In the following table, 14 crystals of space group R3m that contain oxygen are compared by their Poisson's ratio and density, as calculated with MACE-MPA-0 in MACE.

\begin{tabular}{lrr}
\hline
crystal & Poisson's ratio & density (g/cm³) \\
\hline
ScInCdO4 & 0.374 & 5.609 \\
CaPt3PbO8 & 0.376 & 8.581 \\
Zr3Sn2Pb5O15 & 0.345 & 7.934 \\
KNaPd4O6 & 0.354 & 4.872 \\
MnSbO3 & 0.319 & 5.625 \\
Mg3CdSiSnO8 & 0.316 & 4.766 \\
ZnAlGa3CdO8 & 0.324 & 5.797 \\
HfSnO3 & 0.311 & 7.695 \\
Mg2Zn3O5 & 0.339 & 4.372 \\
ScZnInO4 & 0.335 & 5.238 \\
ZrTiSn2O6 & 0.404 & 5.465 \\
MgZn2CdO4 & 0.353 & 5.128 \\
Zn5Cd2O7 & 0.372 & 5.782 \\
YCuSeO & 0.377 & 5.623 \\
\hline
\end{tabular}

No clear relation between the Poisson's ratio and the density is apparent in this table. With almost equal Poisson's ratio values of 0.376 and 0.377, CaPt3PbO8 and YCuSeO nevertheless show distinctly different density values, 8.581 g/cm³ and 5.623 g/cm³.